## Crystals of space group P6_3/mmc compared by mean nearest-neighbour distance and formation energy

I calculated the mean nearest-neighbour distance and formation energy for 7 crystals of space group P6_3/mmc with RPBE, using SIESTA, and put the results in the table below. The mean atomic mass isn't a calculated result. It follows directly from the formula.

| crystal | mean nearest-neighbour distance (Å) | mean atomic mass (u) | formation energy (eV/atom) |
|---|---|---|---|
| RbBa3 | 4.422 | 124 | 0.2351 |
| TaMn2 | 2.520 | 97 | -0.1927 |
| BaAgBi | 3.227 | 151 | -0.7186 |
| BaAuBi | 3.203 | 181 | -0.8312 |
| Hf2SN2 | 2.274 | 83 | -1.8122 |
| ScN | 2.166 | 29 | -1.9155 |
| MgO | 2.068 | 20 | -2.6407 |

There is a general tendency for the mean nearest-neighbour distance to be larger where the formation energy is higher, with some exceptions. TaMn2 doesn't fit that tendency. Its formation energy is higher than that of BaAgBi (-0.1927 eV/atom against -0.7186 eV/atom), yet its mean nearest-neighbour distance is smaller (2.520 Å against 3.227 Å).